### Crystals that contain gallium compared by longitudinal speed of sound, density, Debye temperature and estimated Vickers hardness

The table lists the longitudinal speed of sound, density, Debye temperature and estimated Vickers hardness of 10 crystals that contain gallium. All values were calculated with PBE in the unnamed code.

\begin{tabular}{lrrrr}
\hline
crystal & longitudinal speed of sound (km/s) & density (g/cm³) & elastic Debye temperature (K) & estimated Vickers hardness (GPa) \\
\hline
Ga5InAs3P3 (P31m) & 5.1 & 4.678 & 343 & 6 \\
GaIn2P3 (Cm) & 5.0 & 4.433 & 323 & 5 \\
Ga2In2AsP3 (Cmm2) & 5.0 & 4.595 & 324 & 6 \\
GaInAs2 (P-4m2) & 4.3 & 5.224 & 270 & 5 \\
Al2Ga2As3P (Fmm2) & 5.5 & 4.075 & 375 & 6 \\
Ga6Sb2AsP3 (C2) & 4.9 & 4.757 & 330 & 6 \\
Al2Ga4As3P3 (Cm) & 5.6 & 4.054 & 387 & 7 \\
Ga7Sb3P4 (R3) & 4.9 & 4.764 & 329 & 6 \\
AlGaPN (P222\_1) & 7.2 & 3.788 & 546 & 10 \\
Ga3InSb4 (Amm2) & 3.8 & 5.324 & 225 & 4 \\
\hline
\end{tabular}

The density ranges from 3.788 g/cm³ for AlGaPN to 5.324 g/cm³ for Ga3InSb4. Crystals with a higher longitudinal speed of sound tend to have a lower density. Compare Ga5InAs3P3 with GaIn2P3. The longitudinal speed of sound of Ga5InAs3P3 is higher, at 5.1 km/s against 5.0 km/s. But its density is higher, at 4.678 g/cm³ against 4.433 g/cm³. The mean density is 3.972 g/cm³ among the 3 crystals that contain aluminium and 4.825 g/cm³ among the remaining ones.

Whether every crystal here can be made is not settled by these calculations. Some are hypothetical.